Using UPET 0.3.1 at the PET-OMAD-S level, we obtain the mean nearest-neighbour distance, Poisson's ratio, Debye temperature and c-axis thermal expansion coefficient at 300 K of 7 crystals of space group R-3m, listed in the table.

```
crystal,mean nearest-neighbour distance (Å),Poisson's ratio,elastic Debye temperature (K),c-axis thermal expansion coefficient at 300 K (×10⁻⁶/K)
RbLuSe2,2.96,0.2261,219.01,18.00
NaBiS2,2.84,0.2437,256.50,34.79
CsYS2,2.91,0.2515,271.64,10.66
Ir,2.70,0.2632,415.14,7.10
LuTlTe2,3.11,0.2836,150.07,9.87
CsLuS2,2.88,0.2855,209.78,34.66
K4CdAs2,2.98,0.2926,163.39,87.28
```

The largest value of the mean nearest-neighbour distance belongs to LuTlTe2 (3.11 Å) and the smallest to Ir (2.70 Å). In most cases a larger mean nearest-neighbour distance comes with a lower Debye temperature. A case that does not fit is the comparison of RbLuSe2 (mean nearest-neighbour distance 2.96 Å, Debye temperature 219.01 K) with CsLuS2 (mean nearest-neighbour distance 2.88 Å, Debye temperature 209.78 K), where the larger mean nearest-neighbour distance is accompanied by a higher Debye temperature.